For 9 crystals of three elements, the table gives the band gap, Poisson's ratio, shear modulus and volume per atom as PBEsol calculations in GPAW 26.7.0 yield them.

| crystal | structure | band gap (eV) | Poisson's ratio | shear modulus (GPa) | volume per atom (Å³) |
|---|---|---|---|---|---|
| TaVC2 | P4/mmm | 0.0 | 0.2195 | 227.38 | 10.05 |
| SrCuO2 | P4/mmm | 0.0 | 0.2606 | 69.97 | 13.04 |
| Lu2MgIn | Heusler | 0.0 | 0.2937 | 29.30 | 23.83 |
| CsBiO3 | cubic perovskite | 0.0 | 0.1987 | 67.62 | 16.17 |
| Fe2ReSi | Heusler | 0.0 | 0.4186 | 49.88 | 11.75 |
| Y4As2S3 | P-6m2 | 0.0 | 0.3001 | 32.11 | 24.54 |
| MgSnAs2 | I-42d | 0.5 | 0.3146 | 21.55 | 27.50 |
| Al2InAs3 | Imm2 | 1.0 | 0.2777 | 34.81 | 24.49 |
| Na7LiSe4 | P-43m | 2.1 | 0.2639 | 14.89 | 24.92 |

As a rule, the crystals with the higher shear modulus show the smaller volume per atom. SrCuO2 and Fe2ReSi run against this trend: SrCuO2 has the higher shear modulus (69.97 GPa against 49.88 GPa), yet its volume per atom is larger, 13.04 Å³ against 11.75 Å³. The shear modulus ranges from 14.89 GPa for Na7LiSe4 to 227.38 GPa for TaVC2.